Calculated elastic constant C11, shear modulus and mean nearest-neighbour distance for crystals with the cubic Laves structure

Listed here are 12 crystals with the cubic Laves structure together with their elastic constant C11, shear modulus and mean nearest-neighbour distance. The values were computed with PET-OMAD-S in UPET.

```
crystal	C11 (GPa)	shear modulus (GPa)	mean nearest-neighbour distance (Å)
CsBi2	50	14	3.5957
BaPd2	109	29	2.9632
BaPt2	162	44	2.9572
YAl2	156	56	2.9163
SrPd2	125	35	2.9074
SrIr2	223	54	2.8557
MgAl2	79	16	2.8554
ZrW2	292	73	2.8348
HfMo2	239	47	2.8026
CaIr2	243	66	2.7982
V2W	353	83	2.5838
HfNi2	259	80	2.5578
```

The data indicate that a smaller mean nearest-neighbour distance is usually found alongside a higher elastic constant C11. Compared with MgAl2, BaPt2 has a higher elastic constant C11, 162 GPa against 79 GPa. Its mean nearest-neighbour distance, however, is larger: 2.9572 Å against 2.8554 Å.

Another exception is found for ZrW2 and CaIr2. Although ZrW2 has the higher elastic constant C11 (292 GPa, against 243 GPa for CaIr2), its mean nearest-neighbour distance of 2.8348 Å is larger than that of CaIr2, which is 2.7982 Å. The mean nearest-neighbour distance ranges from 2.5578 Å for HfNi2 to 3.5957 Å for CsBi2.